### Point defects in crystals that contain platinum: calculated distance to the site's neighbours and density of states near the Fermi level

The table lists the distance to the site's neighbours and density of states near the Fermi level of 7 point defects in crystals that contain platinum, calculated with r2SCAN in VASP 6.6.1.

```json
[
  {"crystal": "Al3Pt2", "crystal structure": "P-3m1", "defect": "Pb-doped, cell of 45 atoms", "mean distance to neighbours (Å)": 2.934, "DOS within 0.4 eV of the Fermi level (states/eV per atom)": 0.2},
  {"crystal": "ZrPt2Te3Se3", "crystal structure": "–", "defect": "11.1% Sb, sheet", "mean distance to neighbours (Å)": 2.786, "DOS within 0.4 eV of the Fermi level (states/eV per atom)": 0.2},
  {"crystal": "PtSi", "crystal structure": "Pnma", "defect": "6.25% Al", "mean distance to neighbours (Å)": 2.641, "DOS within 0.4 eV of the Fermi level (states/eV per atom)": 0.2},
  {"crystal": "Al2PtRu", "crystal structure": "Heusler", "defect": "12.5% Ga", "mean distance to neighbours (Å)": 2.610, "DOS within 0.4 eV of the Fermi level (states/eV per atom)": 0.3},
  {"crystal": "LaInPt", "crystal structure": "P-62m", "defect": "11.1% Pb", "mean distance to neighbours (Å)": 3.277, "DOS within 0.4 eV of the Fermi level (states/eV per atom)": 0.6},
  {"crystal": "PtRu3", "crystal structure": "Pmm2", "defect": "12.5% Zn", "mean distance to neighbours (Å)": 2.692, "DOS within 0.4 eV of the Fermi level (states/eV per atom)": 1.0},
  {"crystal": "Pt", "crystal structure": "fcc", "defect": "12.5% Ni", "mean distance to neighbours (Å)": 2.761, "DOS within 0.4 eV of the Fermi level (states/eV per atom)": 1.3}
]
```

Within this set, the density of states near the Fermi level cannot be inferred from the distance to the site's neighbours, as no clear relation between them is seen. A similar distance to the site's neighbours does not imply a similar density of states near the Fermi level: ZrPt2Te3Se3 with 11.1% Sb and Pt with 12.5% Ni, with 2.786 Å and 2.761 Å, have a density of states near the Fermi level of 0.2 states/eV per atom and 1.3 states/eV per atom, respectively.